A table of mean nearest-neighbour distance and formation energy for crystals that contain titanium

The table lists the mean nearest-neighbour distance and formation energy of 14 crystals that contain titanium, calculated with MACE-MPA-0 in MACE.

| crystal | structure | mean nearest-neighbour distance (Å) | formation energy (eV/atom) |
|---|---|---|---|
| TiNbCo9W | P4mm | 2.54 | -0.17 |
| TiWSi | Cmcm | 2.63 | -0.17 |
| TiTa2Co8Mo | P3m1 | 2.48 | -0.19 |
| TiNbV2Si8 | Pmm2 | 2.48 | -0.41 |
| Ti3Ta3Al2C4 | P3m1 | 2.26 | -0.75 |
| Ti2CN | P4/mmm | 2.14 | -1.37 |
| Ti4AlN3 | P6_3/mmc | 2.18 | -1.50 |
| TiNbPb2O6 | Pmm2 | 2.04 | -2.27 |
| Ti2GeSnO8 | R3m | 1.79 | -2.36 |
| SrTiSnPbO6 | Pmmm | 2.16 | -2.39 |
| ZrTiSn2O6 | P4mm | 2.01 | -2.49 |
| ZrTiSiSnO8 | P-1 | 1.89 | -2.70 |
| HfTiO4 | R-3m | 2.11 | -3.29 |
| BaSrZrTiO6 | P4_2/m | 2.17 | -3.31 |

Crystals with a larger mean nearest-neighbour distance tend to have a higher formation energy as well. The trend does not hold for BaSrZrTiO6 relative to Ti2GeSnO8. The mean nearest-neighbour distance is larger for BaSrZrTiO6 (2.17 Å) than for Ti2GeSnO8 (1.79 Å), while the formation energy is lower for BaSrZrTiO6 (-3.31 eV/atom) than for Ti2GeSnO8 (-2.36 eV/atom). Although the mean nearest-neighbour distance is almost equal for the two crystals (2.18 Å for Ti4AlN3, 2.17 Å for BaSrZrTiO6), they differ clearly in formation energy (-1.50 eV/atom against -3.31 eV/atom).